### Computed mean nearest-neighbour distance and in-plane Young's modulus of sheets that contain sulfur

This table collects calculated values of mean nearest-neighbour distance and in-plane Young's modulus for 6 sheets that contain sulfur. The calculations used MACE-MPA-0+D3(BJ) as implemented in MACE.

```json
[
  {"crystal": "WS2", "mean nearest-neighbour distance (Å)": 2.411, "in-plane Young's modulus (N/m)": 153.71},
  {"crystal": "Bi2S3", "mean nearest-neighbour distance (Å)": 2.786, "in-plane Young's modulus (N/m)": 57.02},
  {"crystal": "InS", "mean nearest-neighbour distance (Å)": 2.537, "in-plane Young's modulus (N/m)": 60.39},
  {"crystal": "SnS2", "mean nearest-neighbour distance (Å)": 2.585, "in-plane Young's modulus (N/m)": 67.75},
  {"crystal": "WMoS4", "mean nearest-neighbour distance (Å)": 2.407, "in-plane Young's modulus (N/m)": 154.28},
  {"crystal": "GaS", "mean nearest-neighbour distance (Å)": 2.350, "in-plane Young's modulus (N/m)": 85.34}
]
```

Crystals with a higher in-plane Young's modulus tend to have a smaller mean nearest-neighbour distance. Compare WS2 with GaS. The in-plane Young's modulus is 153.71 N/m for WS2 and 85.34 N/m for GaS. The mean nearest-neighbour distance, however, is 2.411 Å for WS2 and 2.350 Å for GaS, so it is larger for WS2. Among these crystals, WMoS4 reaches the highest in-plane Young's modulus. The crystal with the lowest in-plane Young's modulus is Bi2S3.